## Calculated elastic constant C44 and elastic constant C13 of crystals that contain niobium

This table contains 8 crystals that contain niobium together with their elastic constant C44 and elastic constant C13, each calculated with MACE-MPA-0 as implemented in MACE.

| crystal | structure | C44 (GPa) | C13 (GPa) |
|---|---|---|---|
| Ta2Nb2VC5 | R3m | 223.41 | 225.9 |
| HfTi3Nb2N6 | P3m1 | 170.05 | 215.3 |
| NbMo2N3 | P-3m1 | 165.32 | 223.3 |
| NbFeCo3Cu3 | P-4m2 | 93.58 | 144.9 |
| HfNbGe2O8 | I-4m2 | 70.48 | 138.8 |
| NbVCS | R3m | 51.78 | 95.7 |
| TiNb2 | CdI2 type | 32.37 | 121.4 |
| NaLiNb2O6 | R3 | 17.20 | 19.6 |

Ta2Nb2VC5 has the highest elastic constant C44 of all entries, 223.41 GPa, while NaLiNb2O6 has the lowest elastic constant C44, 17.20 GPa. With some exceptions, the crystals with a higher elastic constant C44 are also those with a higher elastic constant C13. HfTi3Nb2N6 and NbMo2N3 do not follow this trend. HfTi3Nb2N6 has the higher elastic constant C44 (170.05 GPa against 165.32 GPa), but its elastic constant C13 is lower (215.3 GPa against 223.3 GPa).